Table of point defects in crystals that contain gallium with their maximum shift of a host atom, gap between filled and empty levels and outward shift of the neighbours

Here we compare 6 point defects in crystals that contain gallium by their maximum shift of a host atom, gap between filled and empty levels and outward shift of the neighbours. All values come from calculations with PBEsol in Quantum ESPRESSO 7.5.

| crystal | crystal structure | defect | max. shift of a host atom (Å) | gap between filled and empty levels (eV) | mean outward shift of neighbours (Å) |
|---|---|---|---|---|---|
| Ga5InN6 | P3m1 | Ga vacancy (site 2 of 5), cell of 35 atoms | 0.32 | 0.00 | 0.288 |
| AlGaB2N4 | Amm2 | N vacancy (next to 2 B), cell of 31 atoms | 0.28 | 0.12 | 0.247 |
| Ga6Sb2AsP3 | Pm | Sb-on-P antisite (site 3 of 3), cell of 24 atoms | 0.22 | 0.00 | 0.172 |
| GaIn3P4 | P-43m | In-on-Ga antisite, cell of 32 atoms | 0.15 | 0.79 | 0.145 |
| Sc3GaIn4N8 | P3m1 | In-on-Sc antisite (site 2 of 3), cell of 48 atoms | 0.15 | 0.80 | 0.071 |
| GaIn4As5 | R3m | As vacancy (site 2 of 5), cell of 29 atoms | 0.41 | 0.00 | -0.345 |

When we move to crystals whose gap between filled and empty levels is larger, the maximum shift of a host atom mostly becomes smaller. Compare the N vacancy in AlGaB2N4 with the Sb-on-P antisite in Ga6Sb2AsP3: the gap between filled and empty levels is 0.12 eV for the N vacancy in AlGaB2N4 and 0.00 eV for the Sb-on-P antisite in Ga6Sb2AsP3, while the maximum shift of a host atom is 0.28 Å and 0.22 Å. So the crystal with the larger gap between filled and empty levels here has the larger maximum shift of a host atom.